# Minimum direct gaps computed for crystals of space group R-3m

Below are the minimum direct gaps of 15 crystals of space group R-3m. The calculations used LAK as implemented in VASP 6.6.1. The crystal structures were relaxed with PBEsol before these calculations. No calculation is needed for the mean atomic mass, since the formula determines it.

| crystal | minimum direct gap (eV) | mean atomic mass (u) |
|---|---|---|
| AlIn4N5 | 1.444 | 55.63 |
| RbKI2O8 | 3.201 | 42.20 |
| CdPb3S4 | 1.311 | 107.78 |
| SnPb4Se5 | 0.610 | 134.24 |
| InAlN2 | 3.229 | 42.45 |
| LiSbS2 | 1.473 | 48.21 |
| K4ZnAs2 | 1.310 | 53.09 |
| Pb5TeSe2S2 | 0.875 | 138.57 |
| Al4GaN5 | 5.210 | 24.77 |
| CdPb3Se4 | 1.103 | 131.24 |
| YOF | 5.653 | 41.30 |
| CdPb3Te4 | 1.239 | 155.55 |
| SiGe | 1.162 | 50.36 |
| InAgO2 | 1.844 | 63.67 |
| Ba2CuClO2 | 2.717 | 67.61 |

Crystals with a larger minimum direct gap mostly have a lower mean atomic mass. The tendency does not hold for Ba2CuClO2 and SiGe. Although Ba2CuClO2 has a larger minimum direct gap (2.717 eV against 1.162 eV), its mean atomic mass of 67.61 u is higher than the 50.36 u of SiGe. Likewise, the mean atomic mass of CdPb3Te4 is higher than that of SnPb4Se5 (155.55 u against 134.24 u), even though CdPb3Te4 has the larger minimum direct gap, 1.239 eV against 0.610 eV. In the series CdPb3S4 1.311 eV, CdPb3Se4 1.103 eV, CdPb3Te4 1.239 eV, one element moves down its group, but the minimum direct gap does not change in one direction throughout. Similar minimum direct gaps do not guarantee similar mean atomic masses: CdPb3S4 has 1.311 eV and 107.78 u, K4ZnAs2 has 1.310 eV and 53.09 u. The 5 crystals that contain lead have a mean minimum direct gap of 1.028 eV, the others a mean of 2.724 eV.

Whether all of these crystals can be made is not shown by such calculations. Some exist only on paper.